Computed maximum atomic spin moment and distance to the site's neighbours for point defects in crystals that contain potassium

I calculated the maximum atomic spin moment and distance to the site's neighbours of 7 point defects in crystals that contain potassium with PBEsol in VASP and list the results in the table below.

| crystal | crystal structure | defect | max. spin moment of an atom (μB) | mean distance to neighbours (Å) |
|---|---|---|---|---|
| KFe2As2 | I4/mmm | Zn-doped, cell of 25 atoms | 1.66 | 2.4620 |
| KNiF3 | cubic perovskite | Au-doped, cell of 30 atoms | 1.49 | 2.2489 |
| K2NiO2 | I4/mmm | Ca-doped, −1% biaxial strain in the (001) plane, cell of 25 atoms | 1.13 | 2.3732 |
| K2PtC2 | P-3m1 | Co-doped, cell of 30 atoms | 1.05 | 1.8748 |
| KI | Immm | 25% Te, −2.25% biaxial strain in the (110) plane | 0.41 | 3.4948 |
| KS | P-62m | P-doped, cell of 36 atoms | 0.26 | 2.1180 |
| K3Ag3As2 | R-3m | Si-doped, cell of 32 atoms | 0.13 | 2.4789 |

No consistent trend links the maximum atomic spin moment to the distance to the site's neighbours among these crystals. I find the largest distance to the site's neighbours for KI with 25% Te and the smallest for Co-doped K2PtC2, at 3.4948 Å and 1.8748 Å respectively.